**Calculated band gaps of crystals of space group P4/mbm**

What follows is a table of band gaps for 7 crystals of space group P4/mbm, computed with GPAW 26.7.0 at the PBEsol level. The geometries come from an earlier relaxation with r2SCAN and were kept as they were for the present calculations. Unlike the other columns, the mean atomic mass is not calculated in these runs. It is derived from the formula alone.

```
crystal    band gap (eV)  mean atomic mass (u)
Zr2TaGe2             0.0                   102
Zr2WSi2              0.0                    84
Hf3Si2               0.0                   118
Cs3NiF5              1.2                    61
Cs3PdF5              2.2                    67
Cs3PtF5              2.7                    77
Sr2ZrSnO6            2.8                    48
```

In the series Cs3NiF5 1.2 eV, Cs3PdF5 2.2 eV, Cs3PtF5 2.7 eV, where only one element changes as it moves down its group, the band gap rises at every step. A larger band gap mostly goes together with a lower mean atomic mass in this set, with some exceptions. An example that runs the other way is Cs3PtF5, whose band gap of 2.7 eV is larger than the 1.2 eV of Cs3NiF5, while its mean atomic mass, 77 u, is higher than the 61 u found for Cs3NiF5. For the 3 crystals that contain fluorine, the mean band gap comes to 2.0 eV, against 0.7 eV for the other entries.